For 12 crystals that contain tin, the table gives maximum zone-centre phonon frequency without LO shift, formation energy, elastic constant C11 and Poisson's ratio. Everything in it was computed with PBEsol in VASP.

```
crystal,structure,"max. phonon at Γ, no LO shift (cm⁻¹)",formation energy (eV/atom),C11 (GPa),Poisson's ratio
K2SnF6,Fm-3m,552,-2.71,26,0.3239
Sr6SnO8,Fm-3m,484,-2.66,174,0.2514
MgCdSn2O6,R3,610,-1.86,277,0.3149
GeSnO4,P-42_1m,782,-1.75,254,0.2816
YPdSn,half-Heusler,169,-0.89,147,0.3583
ZrNi2Sn,Heusler,194,-0.57,206,0.3552
MgCuPdSn,F-43m,245,-0.40,123,0.3718
Be2SiSnP4,I-4,620,-0.29,145,0.2246
Ni3Sn,Cu3Au type,262,-0.24,275,0.2974
Au3Sn,I4/mmm,127,-0.07,146,0.4665
ZnSnN2,P3m1,617,0.02,238,0.3133
Zn3Sn,Cu3Au type,155,0.13,99,0.4419
```

- Going up in maximum zone-centre phonon frequency without LO shift, the Poisson's ratio mostly goes down: a higher maximum zone-centre phonon frequency without LO shift tends to come with a lower Poisson's ratio.
- ZnSnN2 doesn't fit that tendency. Its maximum zone-centre phonon frequency without LO shift is higher than that of Sr6SnO8 (617 cm⁻¹ against 484 cm⁻¹), yet its Poisson's ratio is higher (0.3133 against 0.2514).
- The highest Poisson's ratio here belongs to Au3Sn, at 0.4665. The lowest Poisson's ratio belongs to Be2SiSnP4, at 0.2246.